Here we summarize PBE+D3(BJ) calculations in VASP 6.6.1 of the Young's modulus and maximum zone-centre phonon frequency without LO shift for 15 crystals of two elements.

```
crystal             Young's modulus (GPa)  max. phonon at Γ, no LO shift (cm⁻¹)
BeCl2 (Ibam)                        17.52                                   687
SnO (P4/nmm)                        65.44                                   451
SnO2 (P6_3mc)                      109.56                                   538
MgCl2 (P-4m2)                       18.01                                   365
InS (P6_3/mmc)                      41.37                                   290
In2S3 (R-3m)                        60.04                                   288
AlSb (zinc blende)                  74.47                                   317
P2Se3 (P2_1/c)                      36.42                                   383
GeS2 (P4_2/nmc)                     46.84                                   450
GaS (R-3m)                          54.21                                   359
ZnTe (zinc blende)                  59.72                                   182
SiO2 (I4/mcm)                       69.01                                  1016
BaCl2 (Pnma)                        32.28                                   203
CdS (wurtzite)                      43.32                                   295
TiS3 (P2_1/m)                       70.51                                   539
```

Across the table, the Young's modulus does not follow the maximum zone-centre phonon frequency without LO shift in any obvious way. For SnO2 and TiS3, the maximum zone-centre phonon frequency without LO shift hardly differs (538 cm⁻¹ against 539 cm⁻¹), whereas the Young's modulus does (109.56 GPa against 70.51 GPa).